**Band gaps across crystals of space group P6_3mc**

Below you'll find 7 crystals of space group P6_3mc with their band gaps. These are calculated values. The method was LDA, run in ABINIT. The crystal structures had been relaxed beforehand with r2SCAN, a different method from the one used here. The mean atomic mass is simply taken from the composition.

| crystal | mean atomic mass (u) | band gap (eV) |
|---|---|---|
| Al2BN3 | 18 | 4.4 |
| TiSiC2 | 25 | 1.0 |
| GeC | 42 | 2.1 |
| Ga2InN3 | 49 | 0.6 |
| HfSiC2 | 58 | 1.1 |
| KSnP | 63 | 0.7 |
| CsSnP | 94 | 0.5 |

Crystals with a larger band gap mostly have a lower mean atomic mass. It is a tendency, not a strict rule. Against this, GeC has a larger band gap than TiSiC2 (2.1 eV against 1.0 eV). Its mean atomic mass, 42 u, is higher than that of TiSiC2, 25 u. The band gap of Al2BN3 is the largest here, 4.4 eV. The band gap of CsSnP is the smallest, 0.5 eV. Measured band gaps are usually larger than those calculated with LDA.